### Data on films with (010) faces that contain molybdenum: mean nearest-neighbour distance, surface energy and work function

The table lists the mean nearest-neighbour distance, surface energy and work function of 9 films with (010) faces that contain molybdenum, calculated with PBE in GPAW.

| crystal | crystal structure | film | mean nearest-neighbour distance (Å) | surface energy (J/m²) | work function (eV) |
|---|---|---|---|---|---|
| NbMo(010) | Cmmm | 11.5 Å | 2.7415 | 2.467 | 4.48 |
| WMo3Si8(010) | Immm | 3.9 Å | 2.5041 | 2.292 | 4.46 |
| WMo(010) | Cmmm | 13.5 Å | 2.6934 | 3.016 | 4.67 |
| TaMo(010) | Cmmm | 14.0 Å | 2.7465 | 2.533 | 4.63 |
| MoSiGe(010) | P2_1/m | 6.8 Å | 2.5148 | 1.920 | 4.55 |
| Mo2C(010) | Pbcn | 9.1 Å | 2.0798 | 2.988 | 4.13 |
| NbWMoC3(010) | Amm2 | 4.4 Å | 2.0925 | 3.132 | 4.15 |
| MoGe2(010) | Pnma | 6.9 Å | 2.5749 | 1.723 | 4.50 |
| TaMo5(010) | Cmmm | 13.5 Å | 2.7075 | 2.818 | 4.47 |

- Where the work function is larger, the mean nearest-neighbour distance is mostly larger too.
- MoSiGe(010) departs from this pattern relative to TaMo5(010). Its work function is larger, 4.55 eV against 4.47 eV, while its mean nearest-neighbour distance is smaller, 2.5148 Å against 2.7075 Å.
- The work function is largest for WMo(010) (4.67 eV) and smallest for Mo2C(010) (4.13 eV).